### Calculated band gap and formation energy of crystals of 5 elements

For 12 crystals of 5 elements, the table gives the band gap and formation energy as vdW-DF-cx calculations in SIESTA yield them. The mean atomic mass in the table follows from the formula and not from the calculations.

| crystal | band gap (eV) | mean atomic mass (u) | formation energy (eV/atom) |
|---|---|---|---|
| In4B2Sb2AsP3 (Cm) | 0.000 | 74.36 | 0.06 |
| AlGa2InSb3As (Cm) | 0.000 | 90.18 | -0.15 |
| Ga2In4Sb2AsP3 (Cm) | 0.000 | 84.17 | -0.15 |
| Rb2Ti2Au2PN3 (Fmm2) | 0.865 | 73.36 | -0.57 |
| Zn4Si2GeSnN8 (P1) | 1.944 | 38.82 | -0.72 |
| Nb2W2TeSeS6 (Pm) | 0.000 | 79.37 | -1.00 |
| Cs2Y2Hg2SeS5 (Amm2) | 1.956 | 90.34 | -1.59 |
| RbK2Cr2AgO8 (P-3m1) | 2.344 | 35.97 | -1.99 |
| BaSr2CdFe2O6 (Cm) | 0.000 | 52.72 | -2.14 |
| LiNbAlBiO6 (Pm) | 2.642 | 43.18 | -2.53 |
| KLaMgMoO6 (F-43m) | 1.887 | 39.43 | -2.84 |
| ZrHfTiSiO8 (Pmm2) | 3.061 | 39.47 | -3.24 |

The band gap and the formation energy mostly move in opposite directions in this table. Zn4Si2GeSnN8 and BaSr2CdFe2O6 run against this trend: Zn4Si2GeSnN8 has the larger band gap (1.944 eV against 0.000 eV), yet its formation energy is higher, -0.72 eV/atom against -2.14 eV/atom. Averaged over the 3 crystals that contain indium, the band gap comes to 0.000 eV, compared with 1.633 eV for the rest.